### Crystals of two elements and their calculated maximum zone-centre phonon frequency without LO shift, elastic constant C13, elastic constant C12 and elastic constant C11

Listed below are the calculated maximum zone-centre phonon frequency without LO shift, elastic constant C13, elastic constant C12 and elastic constant C11 of 11 crystals of two elements. The calculations were done with PBEsol in the unnamed plane-wave code.

| crystal | structure | max. phonon at Γ, no LO shift (cm⁻¹) | C13 (GPa) | C12 (GPa) | C11 (GPa) |
|---|---|---|---|---|---|
| In2Au | CdI2 type | 144 | 58.24 | 38.6 | 58.14 |
| NaIn2 | P6_3/mmc | 165 | 21.67 | 22.7 | 64.12 |
| Ta2Nb | CdI2 type | 171 | 158.66 | 158.2 | 278.28 |
| RhW | WC type | 184 | 195.54 | 284.5 | 441.54 |
| WAs2 | I4/mmm | 205 | 64.41 | 72.1 | 190.85 |
| RuMo | P4/mmm | 214 | 244.25 | 127.7 | 543.32 |
| YIr5 | P6/mmm | 222 | 168.38 | 182.0 | 388.76 |
| NbMo2 | I4/mmm | 261 | 154.02 | 153.1 | 441.18 |
| V7Ir | I4/mmm | 318 | 158.82 | 197.8 | 328.73 |
| ZnS | R3m | 338 | 46.42 | 59.6 | 127.92 |
| Fe2N3 | P-3m1 | 1392 | 134.03 | 128.7 | 396.81 |

Looking down the table, one sees that the elastic constant C11 mostly follows the elastic constant C13: crystals with a higher elastic constant C13 usually have a higher elastic constant C11. Ta2Nb is an exception to this trend: its elastic constant C13 is higher than that of Fe2N3 (158.66 GPa against 134.03 GPa), yet its elastic constant C11 is lower (278.28 GPa against 396.81 GPa). YIr5 and NbMo2 are likewise an exception, since YIr5 has the higher elastic constant C13, 168.38 GPa compared with 154.02 GPa, but an elastic constant C11 that is lower: 388.76 GPa compared with 441.18 GPa. Among the crystals in the table, RuMo has the highest elastic constant C11 (543.32 GPa) and In2Au has the lowest elastic constant C11 (58.14 GPa).